The entries in the table are the maximum atomic spin moment and maximum gap near the Fermi level of 8 point defects in crystals that contain selenium, computed with LDA in GPAW. The crystal structures used here had been relaxed beforehand with PBEsol.

```
crystal      crystal structure                                                                       defect  max. spin moment of an atom (μB)  max. gap near the Fermi level (eV)
GeAsSe                       –                                            In-doped, sheet, cell of 24 atoms                             0.051                               1.639
VAlSe4                     I-4  V-on-Al antisite, +1.2% biaxial strain in the (001) plane, cell of 30 atoms                             0.824                               0.304
Mg3Zn3Se4S2              P-4m2                                                                     8.33% Fe                             3.093                               0.829
GeSeS                        –                                          Se vacancy, sheet, cell of 35 atoms                             0.000                               0.232
Al2SeS                       –                                            As-doped, sheet, cell of 36 atoms                             0.183                               1.175
VCu3Se4                  P-43m                                             H interstitial, cell of 33 atoms                             0.639                               0.655
Mg4TeSe3                 P-43m                                                   Sb-doped, cell of 32 atoms                             0.222                               1.049
Zn4SeS3                  P-43m                                                   Ga-doped, cell of 32 atoms                             0.185                               1.306
```

The largest maximum atomic spin moment in the table belongs to Mg3Zn3Se4S2 with 8.33% Fe (3.093 μB), the smallest to the Se vacancy in GeSeS (0.000 μB). Knowing the maximum gap near the Fermi level of a crystal in this table tells us little about its maximum atomic spin moment.